This table holds electron affinity, band gap and ionisation energy of 8 films that contain oxygen, each computed with rSCAN using VASP. These calculations use structures previously relaxed with PBE.

| crystal | crystal structure | film | electron affinity (eV) | band gap (eV) | ionisation energy (eV) |
|---|---|---|---|---|---|
| MgO(10-10) | P6_3/mmc | 12.2 Å | 1.988 | 3.60 | 5.59 |
| Y2O3(010) | Pbcn | 5.8 Å | 2.537 | 3.15 | 5.68 |
| SrSnO3(001) | Pnma | 11.6 Å | 4.614 | 1.63 | 6.25 |
| LiBO2(110) | I-42d | 6.0 Å | 0.745 | 6.10 | 6.85 |
| HfO2(010) | Pca2_1 | 15.2 Å | 3.460 | 3.99 | 7.45 |
| ZrO2(001) | P2_1/c | 8.0 Å | 3.184 | 4.33 | 7.51 |
| TaAlO4(110) | I4_1md | 9.2 Å | 4.918 | 3.49 | 8.41 |
| SiGeO4(100) | Cmmm | 6.1 Å | 4.976 | 3.70 | 8.68 |

Of all entries, SiGeO4(100) has the largest electron affinity at 4.976 eV, while LiBO2(110) has the smallest at 0.745 eV. Where the electron affinity is larger, the ionisation energy is higher in most cases. The comparison between Y2O3(010) and LiBO2(110) breaks the pattern. The electron affinity is 2.537 eV for Y2O3(010) and 0.745 eV for LiBO2(110), but the ionisation energy of Y2O3(010), 5.68 eV, is lower than the 6.85 eV found for LiBO2(110).